Here we look at 18 crystals of space group Cm that contain antimony. Their mean nearest-neighbour distance and density were calculated in CP2K with optB88-vdW, and the table below shows the results. The mean atomic mass in the table is not a result of the calculations, since it follows directly from the chemical formula.

| crystal | mean atomic mass (u) | mean nearest-neighbour distance (Å) | density (g/cm³) |
|---|---|---|---|
| AlBSbN | 43.39 | 1.8816 | 4.464 |
| Al4SbAs2P | 51.31 | 2.4585 | 3.496 |
| Al6Sb3As2P | 59.00 | 2.5012 | 3.727 |
| Ga5SbAsPN2 | 60.43 | 2.1702 | 5.311 |
| Ga5Sb2PN2 | 65.11 | 2.2006 | 5.419 |
| AlGa4SbAs4 | 72.73 | 2.5148 | 4.796 |
| Ge2Sb2Se5 | 87.07 | 2.6755 | 5.196 |
| AlIn2Sb2P | 88.52 | 2.6517 | 4.788 |
| Al3GaIn2Sb6 | 92.57 | 2.7258 | 4.735 |
| In8SbAs6P | 95.05 | 2.6726 | 5.191 |
| In3SbAsP | 95.35 | 2.6621 | 5.103 |
| In4SbAs3 | 100.73 | 2.7135 | 5.280 |
| SnSb2Te2Se2 | 110.77 | 2.9712 | 5.795 |
| Bi3SbSe4S2 | 112.87 | 2.8681 | 6.524 |
| Bi3SbTe2Se2S2 | 122.60 | 2.9123 | 6.541 |
| Bi3SbTe3SeS2 | 127.46 | 2.9374 | 6.633 |
| Bi3SbTe4S2 | 132.32 | 3.0053 | 6.708 |
| Bi3Sb | 187.17 | 3.0672 | 8.373 |

The mean nearest-neighbour distance is largest for Bi3Sb, at 3.0672 Å, and smallest for AlBSbN, at 1.8816 Å. Crystals with a larger mean nearest-neighbour distance tend to have a higher mean atomic mass as well. Not every pair follows the trend. Compare Al4SbAs2P and Ga5SbAsPN2: the mean nearest-neighbour distance is 2.4585 Å for Al4SbAs2P and 2.1702 Å for Ga5SbAsPN2, while the mean atomic mass is 51.31 u and 60.43 u, so here the mean atomic mass is lower for the crystal whose mean nearest-neighbour distance is larger.

These results do not establish that every crystal listed can be made, and some of them exist only on paper.